GPAW 26.7.0 calculations at the GLLB-SC level were carried out for 12 crystals that contain tellurium, and the resulting band gap and effective electron mass are tabulated below. Structural relaxation was carried out in advance with LDA. Unlike the other values, the mean atomic mass follows from the chemical formula.

\begin{tabular}{lrrr}
\hline
crystal & band gap (eV) & mean atomic mass (u) & electron mass (mₑ) \\
\hline
TlBiTeSe (R3m) & 0.48 & 154.98 & 0.14 \\
Zn6TeSe5 (R3) & 2.31 & 76.23 & 0.13 \\
Zn3TeS2 (P3m1) & 1.00 & 64.64 & 0.18 \\
Tl2TeCl6 (Fm-3m) & 3.48 & 83.23 & 0.51 \\
Bi4Sb4Te10SeS (P1) & 0.41 & 135.50 & 0.31 \\
Zn2TeSe (P3m1) & 1.22 & 84.33 & 0.13 \\
Cd6Hg2Te6SeS (R3m) & 0.87 & 122.02 & 0.07 \\
Zn5CdTe3Se3 (Cm) & 1.47 & 88.25 & 0.12 \\
ZnPbTeSe (P3m1) & 0.98 & 119.79 & 0.39 \\
Ge3TeSeS (P3m1) & 0.50 & 76.09 & 0.19 \\
Zn5CdTe6 (C222) & 0.98 & 100.41 & 0.08 \\
HgPbTeSe (P3m1) & 0.43 & 153.59 & 0.20 \\
\hline
\end{tabular}

Of all entries, the effective electron mass is largest for Tl2TeCl6 (0.51 mₑ) and smallest for Cd6Hg2Te6SeS (0.07 mₑ). No clear relation between the effective electron mass and the band gap is apparent in this table. The 3 crystals that contain cadmium have a mean effective electron mass of 0.09 mₑ, the others one of 0.24 mₑ.